Below are 12 point defects in crystals that contain tellurium with their distance to the site's neighbours and density of states near the Fermi level, calculated with r2SCAN+rVV10 using VASP 6.6.1.

\begin{tabular}{lrrrr}
\hline
crystal & crystal structure & defect & mean distance to neighbours (Å) & DOS within 0.4 eV of the Fermi level (states/eV per atom) \\
\hline
PtTeS & P3m1 & 25\% Sb & 2.678 & 0.251 \\
NbWTe2S2 & P-6m2 & 25\% P & 2.437 & 0.666 \\
IrTe2 & C2/m & 25\% Al, +0.75\% biaxial strain in the (11-20) plane & 2.766 & 0.483 \\
SiTe2 & CdI2 type & 5.56\% Au & 2.769 & 0.349 \\
ScGe2BiTe5 & R3m & 12.5\% Al & 2.721 & 0.323 \\
W4Te5Se3 & Pm & 20\% Sb & 2.788 & 0.336 \\
In2GeTe4 & R3m & 25\% Br & 3.241 & 0.305 \\
Ge2Sb2Te5 & P-3m1 & Rh-doped, cell of 36 atoms & 2.744 & 0.265 \\
Cd2TeSe & P4/nmm & 12.5\% Ga & 2.955 & 0.164 \\
ReMo3Te8 & Pmm2 & 12.5\% Sb & 2.739 & 0.461 \\
Sb2Te3 & Immm & 8.33\% Bi & 3.155 & 0.564 \\
HfPtTe2S2 & Pm & Se-doped, cell of 24 atoms & 2.600 & 0.158 \\
\hline
\end{tabular}

In this set, the distance to the site's neighbours and the density of states near the Fermi level seem to vary independently of each other. The distance to the site's neighbours of IrTe2 with 25% Al (2.766 Å) is close to that of Rh-doped Ge2Sb2Te5 (2.744 Å). Their density of states near the Fermi level, however, differs clearly, at 0.483 states/eV per atom against 0.265 states/eV per atom.